Using the unnamed code, we computed the band gap and net spin moment per atom of 6 crystals that contain magnesium at the r2SCAN+rVV10 level. The results are listed in the table. Structural relaxation had been carried out separately with PBEsol before the properties were computed.

| crystal | band gap (eV) | net moment per atom (μB) |
|---|---|---|
| MgMnGe (P4/nmm) | 0.0 | 0.9 |
| Mg2CoIr5B2 (P4/mbm) | 0.0 | 0.3 |
| Mg2MnS3 (I-4m2) | 2.9 | 0.0 |
| MgCoO2 (Pmn2_1) | 0.9 | 0.8 |
| Mg4CoNiIr10B4 (P4/m) | 0.0 | 0.2 |
| MgMnC2O6 (R-3) | 3.4 | 0.5 |

Across the crystals listed, the net spin moment per atom gives no reliable indication of the band gap.